The table lists the work function and density of states near the Fermi level of 11 sheets that contain selenium, calculated with rev-vdW-DF2 in VASP. The crystal structures had been relaxed with PBE+D3(BJ) before these calculations.

| crystal | form | work function (eV) | DOS within 0.2 eV of the Fermi level (states/eV per atom) |
|---|---|---|---|
| ZrTeSe | single layer | 5.1 | 0.267 |
| TiSe2 | 2 layers | 5.5 | 0.288 |
| TiSn2Se6 | single layer | 6.1 | 0.369 |
| HfTaSe4 | 2 layers | 5.0 | 0.374 |
| TaSnSe4 | 2 layers | 5.6 | 0.406 |
| ReMoSe4 | 2 layers | 4.4 | 0.426 |
| ZrMoTe2Se2 | 2 layers | 5.0 | 0.486 |
| TaSe2 | 2 layers | 5.0 | 0.535 |
| NbWSeS3 | 2 layers | 6.1 | 0.565 |
| VSe2 | single layer | 5.2 | 0.657 |
| NbSe2 | 3 layers | 5.8 | 0.901 |

No clear relation between the work function and the density of states near the Fermi level can be seen in this table.